**Results for crystals that contain strontium: elastic constant C11, effective electron mass and elastic constant C12**

Listed below are 14 crystals that contain strontium with their elastic constant C11, effective electron mass and elastic constant C12. All values were calculated with PBEsol, using VASP.

<table>
<tr><th>crystal</th><th>structure</th><th>C11 (GPa)</th><th>electron mass (mₑ)</th><th>C12 (GPa)</th></tr>
<tr><td>SrLiGaP2</td><td>I-4m2</td><td>139</td><td>0.3</td><td>13.76</td></tr>
<tr><td>NaSrP</td><td>P-62m</td><td>76</td><td>0.2</td><td>19.91</td></tr>
<tr><td>SrCa2Te3</td><td>P-3m1</td><td>69</td><td>0.3</td><td>20.22</td></tr>
<tr><td>SrAs2C</td><td>R-3m</td><td>28</td><td>0.2</td><td>23.83</td></tr>
<tr><td>SrBrF</td><td>P4/nmm</td><td>84</td><td>0.5</td><td>28.68</td></tr>
<tr><td>Ba2SrCl6</td><td>P-62m</td><td>65</td><td>0.6</td><td>33.47</td></tr>
<tr><td>SrZn2P2</td><td>P-3m1</td><td>147</td><td>0.3</td><td>35.53</td></tr>
<tr><td>SrAlSiH</td><td>P3m1</td><td>152</td><td>0.2</td><td>42.33</td></tr>
<tr><td>K2SrSb2O7</td><td>I4/mmm</td><td>242</td><td>0.3</td><td>43.47</td></tr>
<tr><td>SrAl2C2</td><td>P-3m1</td><td>269</td><td>0.3</td><td>51.46</td></tr>
<tr><td>Sr2Mg3As2O2</td><td>I4/mmm</td><td>147</td><td>0.3</td><td>51.93</td></tr>
<tr><td>SrMgTi2O6</td><td>Fm-3m</td><td>355</td><td>0.6</td><td>106.71</td></tr>
<tr><td>SrMnSO6</td><td>P312</td><td>283</td><td>1.2</td><td>121.11</td></tr>
<tr><td>SrTiAl2O6</td><td>P4/mmm</td><td>364</td><td>0.9</td><td>142.04</td></tr>
</table>

The lowest elastic constant C11 is that of SrAs2C, 28 GPa. The highest is that of SrTiAl2O6, 364 GPa. The tendency is for the elastic constant C11 to be higher in crystals whose elastic constant C12 is higher. Ba2SrCl6 and SrLiGaP2 are an exception. The elastic constant C12 of Ba2SrCl6, 33.47 GPa, exceeds that of SrLiGaP2, 13.76 GPa, yet the elastic constant C11 of Ba2SrCl6 is lower: 65 GPa against 139 GPa.